## Properties of crystals of space group Pnma: bulk modulus, formation energy and Young's modulus

This table collects calculated bulk modulus, formation energy and Young's modulus for 14 crystals of space group Pnma. All values come from PET-OMat-S calculations carried out in UPET.

```
crystal  bulk modulus (GPa)  formation energy (eV/atom)  Young's modulus (GPa)
PtWSi                229.97                     -0.2820                    179
TaVIr                221.55                     -0.2466                    162
MnCoB                210.06                     -0.3433                    371
PtSi                 176.56                     -0.6662                    165
CoPdAs               164.54                     -0.3110                    128
CrP                  162.27                     -0.5646                    303
Al2Ru                158.41                     -0.6106                    209
Co2As                142.15                     -0.1302                    121
NiGe                 132.97                     -0.2925                    135
ThP2                  98.08                     -1.1128                    154
CuPSe                 69.99                     -0.1403                     73
AgPSe                 45.41                     -0.0597                     35
BaHfTe3               41.86                     -1.1508                     54
ZnSbS                 31.34                     -0.2697                     30
```

The Young's modulus ranges from 30 GPa for ZnSbS to 371 GPa for MnCoB. On the whole, the bulk modulus is higher where the Young's modulus is higher. The tendency does not hold for CrP and TaVIr. With a Young's modulus of 303 GPa, CrP exceeds TaVIr (162 GPa), while its bulk modulus of 162.27 GPa is lower than the 221.55 GPa of TaVIr.